**Films with (001) faces that contain tellurium: ionisation energy, band gap and electron affinity**

What we had here were 13 films with (001) faces that contain tellurium, and for each of them we calculated the ionisation energy, band gap and electron affinity with PBEsol, using GPAW.

| crystal | crystal structure | film | ionisation energy (eV) | band gap (eV) | electron affinity (eV) |
|---|---|---|---|---|---|
| Ta3In3Te4O8(001) | – | 8 Å, Te at the surface | 4.8 | 0.15 | 4.6 |
| Rh4SbAs3Te4(001) | – | 12 Å, Sb at the surface | 4.8 | 0.19 | 4.6 |
| KNaTe(001) | Pnma | 4.6 Å | 3.1 | 1.89 | 1.3 |
| CaTe(001) | rock salt | 18.9 Å | 4.6 | 1.50 | 3.1 |
| GeTe(001) | P4/nmm | 8.8 Å | 4.5 | 0.37 | 4.1 |
| PdTe2(001) | Pa-3 | 6.6 Å | 4.9 | 0.19 | 4.7 |
| RbAuTe(001) | Pmma | 21.6 Å | 3.5 | 0.83 | 2.7 |
| PbTe(001) | rock salt | 6.4 Å | 4.5 | 1.14 | 3.3 |
| PdPtTe4(001) | P2_1/c | 6.6 Å | 4.9 | 0.22 | 4.6 |
| Cs2Te(001) | Pnma | 11.4 Å | 3.0 | 1.73 | 1.3 |
| Zn2Te3O8(001) | C2/c | 11.5 Å | 5.9 | 3.26 | 2.6 |
| Pb3Te2Se(001) | Immm | 13.4 Å | 4.6 | 0.29 | 4.3 |
| TaAlTeO3(001) | – | 10 Å, Te at the surface | 4.6 | 0.20 | 4.4 |

We saw electron affinity run against band gap in the main, so that a larger band gap usually went with a smaller electron affinity. Take PdTe2(001) and Ta3In3Te4O8(001). PdTe2(001) had a larger band gap (0.19 eV vs. 0.15 eV) but a larger electron affinity (4.7 eV vs. 4.6 eV), which went against the trend. Zn2Te3O8(001) stood out with the largest band gap of the set, 3.26 eV, and Ta3In3Te4O8(001) with the smallest band gap, 0.15 eV.